PBEsol calculations in the unnamed code gave the band gap, density and mean nearest-neighbour distance listed here for 7 crystals that contain oxygen.

| crystal | band gap (eV) | density (g/cm³) | mean nearest-neighbour distance (Å) |
|---|---|---|---|
| ReO3 (P6_322) | 0.00 | 8.60 | 1.888 |
| CdSnO2 (P4mm) | 0.55 | 6.45 | 2.195 |
| SrSbO3 (cubic perovskite) | 0.00 | 5.89 | 2.259 |
| GaCu4AsO8 (I-4m2) | 0.00 | 5.69 | 1.826 |
| Zn8SO7 (P3m1) | 0.65 | 5.52 | 1.990 |
| Sr2SeSO6 (P-1) | 3.45 | 4.39 | 1.822 |
| ZnSiO3 (Ibam) | 3.46 | 3.36 | 1.689 |

The mean nearest-neighbour distance mostly rises with the density: a higher density tends to come with a larger mean nearest-neighbour distance. ReO3 goes against this: its density is higher than that of SrSbO3 (8.60 g/cm³ against 5.89 g/cm³), yet its mean nearest-neighbour distance is smaller (1.888 Å against 2.259 Å). Of all entries, SrSbO3 has the largest mean nearest-neighbour distance, at 2.259 Å, while ZnSiO3 has the smallest, at 1.689 Å.